Computed lattice parameter c and minimum direct gap for crystals of space group R3 that contain sulfur

Below are 6 crystals of space group R3 that contain sulfur. The columns give their lattice parameter c and minimum direct gap. These values come from PBEsol calculations in Quantum ESPRESSO 7.5. The mean atomic mass is a property of the formula. The calculations do not produce it.

```
crystal	c (Å)	minimum direct gap (eV)	mean atomic mass (u)
ZnCd5S6	19.90	1.16	68.3
Mg2GeSnS6	17.16	1.25	43.2
ScAl2InS6	16.84	2.08	40.6
ScAlGa2S6	16.65	1.60	40.4
Al3GaS6	16.37	2.14	34.3
Li2ZrSO6	12.94	3.32	23.3
```

The minimum direct gap ranges from 1.16 eV to 3.32 eV. The low end is ZnCd5S6. The high end is Li2ZrSO6. The lattice parameter c mostly falls as the minimum direct gap grows. A few crystals may break this pattern. Compare ScAl2InS6 with ScAlGa2S6. The minimum direct gap is larger for ScAl2InS6, at 2.08 eV against 1.60 eV. The lattice parameter c of ScAl2InS6, 16.84 Å, is nevertheless larger than that of ScAlGa2S6, 16.65 Å.